Calculated values of ionisation energy, electron affinity and minimum direct gap are reported here for 6 films with (10-10) faces. All calculations used HSE06 as implemented in VASP. All structures were first relaxed with LDA and then used as input.

```
crystal,crystal structure,film,ionisation energy (eV),electron affinity (eV),minimum direct gap (eV)
AlAs(10-10),wurtzite,3.4 Å,6.109,2.854,3.343
ZnS(10-10),wurtzite,16.2 Å,6.573,2.926,3.647
InSb(10-10),wurtzite,15.7 Å,4.835,3.709,1.126
GeS2(10-10),P3_221,11.5 Å,6.855,3.830,3.062
Al5InSb6(10-10),P31m,6.5 Å,5.481,4.367,1.546
InN(10-10),wurtzite,12.2 Å,5.582,4.649,0.933
```

A larger electron affinity mostly goes with a smaller minimum direct gap in this table. The tendency does not hold for ZnS(10-10) compared with AlAs(10-10). With electron affinity values of 2.926 eV and 2.854 eV, their minimum direct gaps are 3.647 eV and 3.343 eV, so the minimum direct gap of ZnS(10-10) is larger. Mean minimum direct gap: 1.202 eV for the 3 crystals that contain indium, 3.351 eV for the remaining ones. The largest minimum direct gap in the table belongs to ZnS(10-10) (3.647 eV), the smallest to InN(10-10) (0.933 eV).